# Table of mean nearest-neighbour distance, formation energy and density of states near the Fermi level for crystals that contain lithium

Below you'll find 9 crystals that contain lithium with their mean nearest-neighbour distance, formation energy and density of states near the Fermi level. These are calculated values. The method was SCAN, run in VASP 6.6.1.

\begin{tabular}{lrrrr}
\hline
crystal & structure & mean nearest-neighbour distance (Å) & formation energy (eV/atom) & DOS within 0.2 eV of the Fermi level (states/eV per atom) \\
\hline
Li3La & Cu3Au type & 3.40 & 0.2647 & 1.3 \\
Na2Li4HgPb & P4/mmm & 2.97 & -0.3275 & 0.4 \\
Li2MgPb & Heusler & 2.92 & -0.4169 & 0.2 \\
LiNb & CsCl type & 2.71 & 0.6297 & 0.6 \\
Li2CdPb & P-6m2 & 2.69 & -0.0186 & 0.5 \\
Li3Au & Fm-3m & 2.68 & -0.5113 & 0.3 \\
LiAl2Ir & Heusler & 2.58 & -0.9127 & 0.4 \\
LiCo2Ge & Heusler & 2.39 & -0.1946 & 0.4 \\
Li6CS & P-6m2 & 2.15 & -0.3667 & 0.1 \\
\hline
\end{tabular}

The highest density of states near the Fermi level belongs to Li3La, with 1.3 states/eV per atom. The lowest belongs to Li6CS, with 0.1 states/eV per atom. Crystals with a higher density of states near the Fermi level mostly have a higher formation energy as well. It is a tendency, not a strict rule. Compare LiAl2Ir with Li6CS. LiAl2Ir has the higher density of states near the Fermi level of the two, 0.4 states/eV per atom against 0.1 states/eV per atom. Its formation energy is still lower, -0.9127 eV/atom against -0.3667 eV/atom.